# Calculated Young's modulus, Poisson's ratio, minimum optical phonon frequency and transverse speed of sound of crystals that contain silicon

Calculated with PET-MAD-S 1.6 in UPET 0.3.1, the Young's modulus, Poisson's ratio, minimum optical phonon frequency and transverse speed of sound of 9 crystals that contain silicon are collected in the table below.

```
crystal     structure  Young's modulus (GPa)  Poisson's ratio  min. optical phonon at Γ (cm⁻¹)  transverse speed of sound (km/s)
W2MoSi3Ge3         Cm                  358.1           0.1789                           149.73                             3.901
WSiC2             R3m                  291.6           0.2951                           174.58                             3.620
TiNbSi2          R-3m                  141.0           0.3233                           194.93                             3.273
Si7Sn5             Cm                   88.9           0.2609                            54.46                             2.887
Ti2PtMoSi4         Pm                  147.8           0.3404                            88.68                             2.815
SrZnSi3          I4mm                   73.6           0.3144                            96.45                             2.602
Si5Ge8Pb3        Pmm2                   82.5           0.2755                            23.28                             2.409
Pt2SiGe          Pmma                  111.0           0.3802                            43.20                             1.751
SiSn2Pb5         P3m1                   36.8           0.3314                            18.35                             1.378
```

Of all entries, TiNbSi2 shows the highest minimum optical phonon frequency and SiSn2Pb5 the lowest, with 194.93 cm⁻¹ and 18.35 cm⁻¹ respectively. Where the transverse speed of sound is higher, the minimum optical phonon frequency is usually higher too. With a transverse speed of sound of 3.901 km/s, W2MoSi3Ge3 exceeds TiNbSi2 (3.273 km/s) in this respect, yet the minimum optical phonon frequency of W2MoSi3Ge3, 149.73 cm⁻¹, is lower than that of TiNbSi2, 194.93 cm⁻¹.